## Computed distance to the site's neighbours, change in volume per atom and substitution energy of indium-doped crystals

The values in this table are distance to the site's neighbours, change in volume per atom and substitution energy for 8 indium-doped crystals, calculated in UPET at the PET-OMAD-S+D3(BJ) level.

```
crystal   crystal structure                                                               defect  mean distance to neighbours (Å)  change in volume (%)  substitution energy (eV)
Hg2TeSe                 R3m                                           In-doped, cell of 28 atoms                            2.676                  0.35                     -0.58
GeSn3O8                Cmmm                                           In-doped, cell of 24 atoms                            2.123                  1.23                      2.07
GaAgTe2               I-42d                                           In-doped, cell of 32 atoms                            2.761                  1.26                      0.12
Ru4Si3Ge                 R3                                           In-doped, cell of 32 atoms                            2.752                  1.47                      1.70
TiO2               P4_2/mnm  In-doped, +1.2% biaxial strain in the (001) plane, cell of 24 atoms                            2.116                  1.99                      6.21
ZnCd3Se4              P-43m                                           In-doped, cell of 32 atoms                            2.596                  2.04                      0.49
SiC                  P6_3mc                                           In-doped, cell of 48 atoms                            2.099                  2.07                      4.34
Mg5ZnO6                C2/m                                           In-doped, cell of 24 atoms                            2.199                  4.73                      5.05
```

- Of all the entries, In-doped GaAgTe2 comes out with the largest distance to the site's neighbours (2.761 Å) and In-doped SiC with the smallest (2.099 Å).
- The substitution energy and the distance to the site's neighbours broadly run in opposite directions here. A higher substitution energy usually means a smaller distance to the site's neighbours, though not in every case.
- In-doped GaAgTe2 and In-doped Hg2TeSe are a case where the trend breaks. Although In-doped GaAgTe2 has the higher substitution energy, at 0.12 eV versus -0.58 eV, its distance to the site's neighbours is larger, at 2.761 Å versus 2.676 Å.
- The mean distance to the site's neighbours is 2.146 Å for the 3 crystals that contain oxygen and 2.577 Å for all the others.

The defect energies are for neutral defects, with atoms exchanged with the pure elements.